Here are 9 crystals of space group P-3m1 with their volume per atom and density. The values were calculated with PBE, using the unnamed code. The mean atomic mass column did not need any calculation, since it comes straight from the chemical formula.

| crystal | volume per atom (Å³) | mean atomic mass (u) | density (g/cm³) |
|---|---|---|---|
| Be3H4Br2 | 10.5 | 21.2 | 3.3 |
| SiBN2 | 7.5 | 16.7 | 3.7 |
| ZrAl5N6 | 9.1 | 25.8 | 4.7 |
| Ga3F2 | 16.2 | 49.4 | 5.1 |
| Al3NiPd2 | 13.8 | 58.7 | 7.1 |
| LaLu2N3 | 15.1 | 88.5 | 9.7 |
| Hf2AlN3 | 10.8 | 71.0 | 10.9 |
| HfB | 14.1 | 94.7 | 11.1 |
| Ru2Mo | 14.5 | 99.4 | 11.4 |

Ru2Mo has the highest density in the table, at 11.4 g/cm³. The lowest density belongs to Be3H4Br2, at 3.3 g/cm³. There is a tendency for a higher mean atomic mass to go with a higher density. It is a tendency, not a strict rule. The tendency does not hold for Be3H4Br2 and SiBN2. Although Be3H4Br2 has a higher mean atomic mass (21.2 u against 16.7 u), its density (3.3 g/cm³) is lower than that of SiBN2 (3.7 g/cm³). It may look odd that Be3H4Br2 is less dense than SiBN2 when its atoms are heavier. The explanation is that they take up more room, 10.5 Å³ per atom against 7.5 Å³. Density is mean atomic mass over volume per atom, so the extra volume more than makes up for the extra mass.